**Table of lattice parameter c and density for crystals of space group P-31m**

The 11 crystals of space group P-31m in this table are compared by lattice parameter c and density. The calculations used r2SCAN+SOC and were run in the unnamed code.

| crystal | c (Å) | density (g/cm³) |
|---|---|---|
| W2C | 4.75 | 16.87 |
| Ta2N | 4.93 | 15.68 |
| Ta6CN2 | 4.93 | 15.47 |
| Nb6CN2 | 4.97 | 8.07 |
| SrBi2O6 | 5.37 | 6.93 |
| MgZn5Te6 | 6.64 | 6.38 |
| CaZn5Te6 | 6.82 | 6.20 |
| V6CN2 | 4.51 | 6.08 |
| MgZnTe2 | 6.69 | 5.70 |
| CaZnTe2 | 7.09 | 5.25 |
| Mg5ZnTe6 | 6.81 | 5.08 |

Crystals with a higher density tend to have a smaller lattice parameter c. Nb6CN2 and V6CN2 run against this tendency. Although the density of Nb6CN2 is higher, 8.07 g/cm³ as against 6.08 g/cm³, its lattice parameter c (4.97 Å) is larger than that of V6CN2 (4.51 Å). The tendency is also broken by CaZn5Te6 and MgZnTe2. Although the density of CaZn5Te6 is higher, at 6.20 g/cm³ against 5.70 g/cm³, its lattice parameter c of 6.82 Å is larger than the 6.69 Å of MgZnTe2. In the series V6CN2 4.51 Å, Nb6CN2 4.97 Å, Ta6CN2 4.93 Å, one element moves down its group at each step, but the lattice parameter c does not change in one direction throughout.